# Calculated maximum shift of a host atom, outward shift of the neighbours and maximum gap near the Fermi level of point defects in crystals that contain silicon

Using tblite, GFN1-xTB calculations were carried out for 7 point defects in crystals that contain silicon. The table holds their calculated maximum shift of a host atom, outward shift of the neighbours and maximum gap near the Fermi level.

| crystal | crystal structure | defect | max. shift of a host atom (Å) | mean outward shift of neighbours (Å) | max. gap near the Fermi level (eV) |
|---|---|---|---|---|---|
| Si5Ge6Sn | Cm | Sn-on-Ge antisite (site 5 of 6), cell of 36 atoms | 0.16 | 0.148 | 0.3 |
| ZrSi4GeN8 | C2/m | Zr-on-Ge antisite, cell of 56 atoms | 0.13 | 0.004 | 1.2 |
| Si2Ge | C2/m | Si-on-Ge antisite (next to 1 Ge and 3 Si), cell of 24 atoms | 0.05 | -0.046 | 0.4 |
| Si4Ge5Sn | Imm2 | Si vacancy (site 2 of 2), cell of 29 atoms | 0.27 | -0.162 | 0.2 |
| HfSi4GeN8 | Pm | N vacancy (site 8 of 8), cell of 41 atoms | 0.22 | -0.222 | 1.6 |
| Si5SnC6 | P3m1 | C-on-Si antisite (site 4 of 5), cell of 48 atoms | 0.30 | -0.244 | 1.6 |
| Si4SnC5 | P3m1 | C-on-Si antisite (site 2 of 4), cell of 40 atoms | 0.29 | -0.248 | 1.6 |

In general, the outward shift of the neighbours was smaller where the maximum shift of a host atom was larger. The Sn-on-Ge antisite in Si5Ge6Sn (maximum shift of a host atom 0.16 Å, outward shift of the neighbours 0.148 Å) and the Si-on-Ge antisite in Si2Ge (maximum shift of a host atom 0.05 Å, outward shift of the neighbours -0.046 Å) did not fit: the crystal with the larger maximum shift of a host atom had the larger outward shift of the neighbours.